Here we give the electron affinity, minimum direct gap and ionisation energy for 8 films that contain nitrogen. These are calculated values, obtained with PW91 in Quantum ESPRESSO. All calculations start from structures previously relaxed with PBE.

```
crystal,crystal structure,film,electron affinity (eV),minimum direct gap (eV),ionisation energy (eV)
In2PN(11-20),P3m1,7.8 Å,4.66,0.66,5.3
Si3N4(0001),P6_3/m,7.3 Å,3.98,1.85,5.8
LuScN2(001),–,"10 Å, Sc at the surface",3.64,0.34,4.0
Sc2AlN3(10-10),P-3m1,8.1 Å,3.17,0.84,4.0
Sc5AlN6(100),C2/m,14.2 Å,2.97,0.22,3.2
LuN(001),–,"10 Å, Lu at the surface",2.96,0.36,3.3
NbN(110),I4_1md,5.1 Å,2.90,0.30,3.0
MgSiN2(110),I-42d,9.8 Å,2.75,2.77,5.4
```

The minimum direct gap ranges from 0.22 eV for Sc5AlN6(100) to 2.77 eV for MgSiN2(110). Where the minimum direct gap is larger, the ionisation energy is usually higher too. The rule does not hold for every pair. Although Sc2AlN3(10-10) has the larger minimum direct gap (0.84 eV, compared with 0.66 eV for In2PN(11-20)), its ionisation energy of 4.0 eV is lower than the 5.3 eV of In2PN(11-20).